For 8 crystals of space group Pm that contain carbon, the table shows mean nearest-neighbour distance and formation energy. These are results of SevenNet-0 calculations run in SevenNet.

| crystal | mean nearest-neighbour distance (Å) | formation energy (eV/atom) |
|---|---|---|
| K2La2Si3CO12 | 1.720 | -2.4877 |
| Co3NiC2 | 1.890 | 0.0468 |
| Si2Ge3Sn2C | 2.247 | 0.2749 |
| La2C2BrN4Cl | 1.882 | -1.2868 |
| Hf2TiSnC2O2 | 2.122 | -1.4277 |
| K2La2SiC3O12 | 1.618 | -2.2735 |
| Si3Ge8Sn6C3 | 2.304 | 0.4365 |
| Si3Ge2SnC2 | 2.050 | 0.2904 |

At the top of the range in formation energy stands Si3Ge8Sn6C3, with 0.4365 eV/atom. At the bottom stands K2La2Si3CO12, with -2.4877 eV/atom. A larger mean nearest-neighbour distance tends to go with a higher formation energy, though not in every case. Not every pair follows the tendency. Hf2TiSnC2O2 has a larger mean nearest-neighbour distance than Co3NiC2 (2.122 Å and 1.890 Å), but its formation energy is lower (-1.4277 eV/atom and 0.0468 eV/atom). For Co3NiC2 and La2C2BrN4Cl the mean nearest-neighbour distance is nearly equal, 1.890 Å against 1.882 Å, whilst the formation energy is 0.0468 eV/atom against -1.2868 eV/atom. Mean formation energy: -2.0630 eV/atom for the 3 crystals that contain oxygen, -0.0476 eV/atom for the rest.